We calculated the Poisson's ratio, volume per atom and shear modulus of 12 crystals of space group P4/mmm with MACE-MPA-0 in MACE, and the table summarizes the results.

```
crystal	Poisson's ratio	volume per atom (Å³)	shear modulus (GPa)
TiTaC2	0.217	10.67	225
LuScAl2O6	0.240	9.70	131
Ba2ZrSnO6	0.250	15.05	82
Ba3Zr2HfO9	0.256	15.24	89
NbAlPb2O6	0.268	12.81	91
Re2MoO9	0.272	13.84	111
MnNi6Pd	0.292	11.78	89
La2ScInO6	0.293	14.02	75
Li2PbAsN	0.301	16.30	27
Ba3CaAs2O	0.326	36.75	11
TaNbMo6	0.343	16.31	102
AlAg	0.415	16.76	14
```

Ba3CaAs2O has the largest volume per atom in the table (36.75 Å³), and LuScAl2O6 the smallest (9.70 Å³). Crystals with a larger volume per atom mostly have a higher Poisson's ratio as well, though this is a tendency and not a strict rule. The trend does not hold for Ba2ZrSnO6 and MnNi6Pd. The volume per atom is 15.05 Å³ for Ba2ZrSnO6 and 11.78 Å³ for MnNi6Pd, while the Poisson's ratio is 0.250 and 0.292 respectively, so the Poisson's ratio of Ba2ZrSnO6 is lower. Averaged over the 3 crystals that contain barium, the volume per atom is 22.35 Å³. For the remaining crystals the mean is 13.58 Å³.

A word of caution: calculations like these cannot show whether all of these crystals can be made, and a few of them exist only on paper.